Listed below are 11 point defects in crystals that contain nitrogen together with their maximum atomic spin moment and maximum gap near the Fermi level. Each value comes from a calculation with PBEsol in Quantum ESPRESSO.

| crystal | crystal structure | defect | max. spin moment of an atom (μB) | max. gap near the Fermi level (eV) |
|---|---|---|---|---|
| YScGa4N6 | Cm | 25% Zn | 0.21 | 2.310 |
| Sc2AlGaN4 | I-4 | 10% Pb | 0.13 | 1.709 |
| AlN | wurtzite | 2.78% Pb, +1% biaxial strain in the (0001) plane | 0.17 | 2.201 |
| AlBN2 | P3m1 | B vacancy (site 2 of 2), −2% biaxial strain in the (0001) plane, cell of 31 atoms | 0.20 | 2.522 |
| SiGe5N8 | F-43m | Ga-doped, cell of 28 atoms | 0.09 | 1.947 |
| LaBN2 | P-1 | B interstitial, cell of 25 atoms | 0.07 | 0.557 |
| Sc5GaN6 | P-6m2 | Sc vacancy (site 2 of 3), cell of 35 atoms | 0.18 | 1.436 |
| Al3GaIn2N6 | Cm | Al vacancy (site 2 of 3), cell of 35 atoms | 0.44 | 0.976 |
| Si4GeSnN8 | P1 | Ga-doped, cell of 28 atoms | 0.12 | 2.412 |
| Y2GaN3 | P3m1 | Y vacancy (site 2 of 2), cell of 23 atoms | 0.49 | 0.240 |
| InAlN2 | I-42d | Hg-doped, cell of 40 atoms | 0.12 | 0.686 |

The maximum atomic spin moment ranges from 0.07 μB for the B interstitial in LaBN2 to 0.49 μB for the Y vacancy in Y2GaN3. The maximum atomic spin moment does not follow the maximum gap near the Fermi level in any clear way across this set. Taking the 5 crystals that contain gallium as one group, their mean maximum atomic spin moment is 0.29 μB. The remaining crystals have a mean of 0.13 μB.